# Calculated distance to the site's neighbours and change in volume per atom of point defects in crystals that contain molybdenum

The following table gives calculated values of distance to the site's neighbours and change in volume per atom for 10 point defects in crystals that contain molybdenum. All values were obtained with HSE06 in the unnamed plane-wave code.

```
crystal   crystal structure                      defect  mean distance to neighbours (Å)  change in volume (%)
PtMo3                 Pm-3n  Ag-doped, cell of 32 atoms                           2.7848                 0.260
Al5Mo                P6_322  Mn-doped, cell of 36 atoms                           2.7363                −1.126
Mo                      bcc  Ti-doped, cell of 32 atoms                           2.7338                −0.065
Ir3Mo              P6_3/mmc                      25% Nb                           2.7327                 0.759
Al3Ru4Mo             I4/mmm  Ag-doped, cell of 32 atoms                           2.6909                 1.026
MoSi2                I4/mmm   V-doped, cell of 27 atoms                           2.5667                −0.675
MoP                 WC type  Cu-doped, cell of 36 atoms                           2.4655                 0.271
CaMoO4               I4_1/a  Se-doped, cell of 24 atoms                           2.2955                10.801
MoN                P6_3/mmc                    6.25% Lu                           2.2800                 1.719
Ga2Mo2C            P6_3/mmc                       25% V                           2.0093                −2.906
```

Ag-doped PtMo3 stands at the upper end of the range, with a distance to the site's neighbours of 2.7848 Å, and Ga2Mo2C with 25% V at the lower end, with 2.0093 Å. In these data, knowledge of the change in volume per atom gives little indication of the distance to the site's neighbours.